## Calculated volume per atom and band gap for crystals that contain sulfur

The table lists the volume per atom and band gap of 11 crystals that contain sulfur, calculated with HSE06 in VASP 6.6.1.

```
crystal    structure  volume per atom (Å³)  band gap (eV)
CuCSN            R3m                  18.0            3.5
ZnCu3S4        P-43m                  18.1            0.0
Pt2SeS          P4_2                  18.4            1.1
AuIrS2          R-3m                  19.2            2.1
Zn2GaAgS4       Aem2                  20.8            1.9
MgS             P3m1                  22.6            4.5
InCd2CuS4      I-42m                  23.6            1.5
ScInAu2S4     P222_1                  24.8            2.3
CdAg2SnS4     Pmn2_1                  24.8            1.5
Pb2SeS        P4/nmm                  28.0            0.8
Cd4TeSeS2        I-4                  28.6            1.7
```

In this table the volume per atom and the band gap show no clear relation. CuCSN and ZnCu3S4 share almost the same volume per atom (18.0 Å³ and 18.1 Å³). The band gap still differs clearly, 3.5 eV for CuCSN against 0.0 eV for ZnCu3S4. Not all of these crystals are necessarily possible to make, and calculations of this kind cannot decide this. Some exist only on paper.